The minimum direct gap and ionisation energy in this table were calculated for 9 sheets that contain tungsten with PBE. The calculations were run in GPAW. Before these calculations, the structures were relaxed with PBE+D3(BJ).

\begin{tabular}{lrrr}
\hline
crystal & form & minimum direct gap (eV) & ionisation energy (eV) \\
\hline
W2TeSe3 & 2 layers & 1.275 & 4.44 \\
WMoTe4 & 3 layers & 0.884 & 4.63 \\
W2Se3S & 2 layers & 1.453 & 4.71 \\
WSe2 & single layer & 1.670 & 5.07 \\
WMoSe4 & single layer & 1.518 & 5.18 \\
WMoSe2S2 & single layer & 1.546 & 5.43 \\
Cu2WS4 & 2 layers & 1.919 & 5.70 \\
W2MoS6 & single layer & 1.821 & 5.77 \\
WMoO4 & single layer & 1.726 & 6.56 \\
\hline
\end{tabular}

Cu2WS4 shows the largest minimum direct gap in the table (1.919 eV), while the smallest belongs to WMoTe4 (0.884 eV). In general, the minimum direct gap tends to be larger where the ionisation energy is higher, though not in every case. WMoO4 goes against this trend. Its ionisation energy is higher than that of Cu2WS4, 6.56 eV against 5.70 eV. Yet its minimum direct gap is smaller, 1.726 eV against 1.919 eV. Averaged over the 4 crystals that contain sulfur, the minimum direct gap is 1.685 eV, compared with 1.415 eV for the rest.